# Distance to the site's neighbours and change in volume per atom across point defects in crystals that contain germanium

Each row holds one of 15 point defects in crystals that contain germanium, with its distance to the site's neighbours and change in volume per atom as calculated by PBEsol in the unnamed plane-wave code.

| crystal | crystal structure | defect | mean distance to neighbours (Å) | change in volume (%) |
|---|---|---|---|---|
| Si2GeSn | P3m1 | 25% Mg | 2.56 | −2.9 |
| Ge | P6_3/mmc | Co-doped, cell of 48 atoms | 2.25 | −1.5 |
| Si4Ge3 | R3m | 12.5% P | 2.32 | −1.1 |
| ThGeSe | I4/mmm | 25% Cl | 3.03 | −0.8 |
| Mg2Ge | antifluorite | Al-doped, cell of 48 atoms | 2.66 | −0.7 |
| FeCo2Ge | Heusler | 12.5% Ni | 2.50 | −0.4 |
| Si2Ge3Sn5 | R3m | In-doped, cell of 30 atoms | 2.74 | −0.4 |
| Si6Ge3Sn | R3m | P-doped, cell of 70 atoms | 2.37 | −0.3 |
| VMo4Si2Ge | I4/mcm | Zn-doped, cell of 32 atoms | 2.60 | −0.2 |
| Cu2HgGeS4 | Pmn2_1 | Cd-doped, cell of 32 atoms | 2.53 | −0.1 |
| TiVSiGe | Pm | Zn-doped, −0.8% biaxial strain in the (010) plane, cell of 24 atoms | 2.72 | 0.2 |
| Al2Co3GeO8 | Imm2 | Fe-doped, cell of 28 atoms | 2.05 | 0.9 |
| Si3Ge2SnN8 | Pm | 11.1% In | 2.10 | 3.3 |
| Si3Ge5Sn2 | Imm2 | Bi-doped, cell of 30 atoms | 2.74 | 3.7 |
| CaGe2O5 | Pbam | Se-doped, cell of 32 atoms | 2.31 | 6.0 |

In these data, the distance to the site's neighbours does not follow the change in volume per atom in any clear way.